This page gives calculated Debye temperature and elastic constant C33 for 17 crystals that contain arsenic. The calculations were done in UPET 0.3.1 at the PET-OMAD-S level.

```
crystal	structure	elastic Debye temperature (K)	C33 (GPa)
Al6AsPN4	P3m1	474	235
AlIn3As4	P-4m2	248	77
VWAsC	R3m	368	346
NaFeAs	P4/nmm	319	56
NbAs	NiAs type	424	322
Ga3AlAs4	R3m	321	130
K4CdAs2	R-3m	163	35
AlIn5Sb4As2	P3m1	207	86
Al6GaBAs8	P-42m	385	112
Al2AsP	P-4m2	422	108
SrAl2As2	P6_3/mmc	358	105
Nb2AsC	P6_3/mmc	523	346
Ga3BiAs2	I-4m2	243	81
TiCdAs2	R3m	175	54
GaIn2AsP2	I-4m2	287	94
GaInAsP3	P3m1	267	88
BaFe2As2	I4/mmm	297	90
```

In terms of Debye temperature, K4CdAs2 sits at the low end with 163 K and Nb2AsC at the high end with 523 K. There is a rough trend that the elastic constant C33 is higher where the Debye temperature is higher. The trend breaks for NaFeAs and AlIn5Sb4As2. NaFeAs has a Debye temperature of 319 K and AlIn5Sb4As2 one of 207 K, yet the elastic constant C33 is 56 GPa for NaFeAs and 86 GPa for AlIn5Sb4As2, so lower for NaFeAs. NbAs and Al2AsP have nearly the same Debye temperature (424 K and 422 K), but clearly different elastic constants C33 (322 GPa and 108 GPa).